Below are calculated values of the defect formation energy and density of states near the Fermi level for 14 point defects in crystals that contain aluminium. The method throughout was PBEsol, run in VASP.

```
crystal   crystal structure                                                       defect  defect formation energy (eV)  DOS within 0.4 eV of the Fermi level (states/eV per atom)
Al5CuMo2             P4/mmm          Cu-on-Mo antisite (next to 12 Al), cell of 32 atoms                          1.33                                                      0.231
AlCuRu                 Fmmm                                 Cu vacancy, cell of 23 atoms                          0.68                                                      0.623
AlNiCu                 P3m1                          Ni-on-Cu antisite, cell of 27 atoms                         −0.29                                                      0.597
Al2Cu                  Pmmm  Cu-on-Al antisite (next to 8 Al and 4 Cu), cell of 36 atoms                         −0.02                                                      0.331
NbAlCo2             Heusler                          Nb-on-Co antisite, cell of 32 atoms                          1.87                                                      0.660
Al5Ni2                 C2/m                          Al-on-Ni antisite, cell of 28 atoms                          2.13                                                      0.336
Al2CuPt              P4/mmm                                 Pt vacancy, cell of 31 atoms                          1.98                                                      0.261
LaAlGe                P-6m2                                 La vacancy, cell of 23 atoms                          3.85                                                      0.420
ScAl2P3               P-6m2                          Al-on-Sc antisite, cell of 24 atoms                          2.83                                                      0.272
Ti2NbAl9               C2/m                   Al vacancy (site 5 of 5), cell of 35 atoms                          2.75                                                      0.460
AlAg                   R-3m                          Ag-on-Al antisite, cell of 32 atoms                         −0.24                                                      0.321
AlIn3PN3               P3m1                             N interstitial, cell of 33 atoms                          0.72                                                      0.122
Sr3AlO                Pm-3m                             H interstitial, cell of 41 atoms                         −0.68                                                      0.630
AlW2N              P6_3/mmc                           W-on-Al antisite, cell of 32 atoms                          1.25                                                      0.612
```

Of the crystals listed, the La vacancy in LaAlGe has the highest defect formation energy, at 3.85 eV, whilst the H interstitial in Sr3AlO has the lowest, at −0.68 eV. No obvious pattern links the density of states near the Fermi level of these crystals to their defect formation energy. Nearly matching density of states near the Fermi level values, 0.331 states/eV per atom for the Cu-on-Al antisite in Al2Cu and 0.336 states/eV per atom for the Al-on-Ni antisite in Al5Ni2, sit alongside a clear difference in defect formation energy, −0.02 eV against 2.13 eV.

The energies listed are for neutral defects, referenced to the pure elements for the atoms added or removed.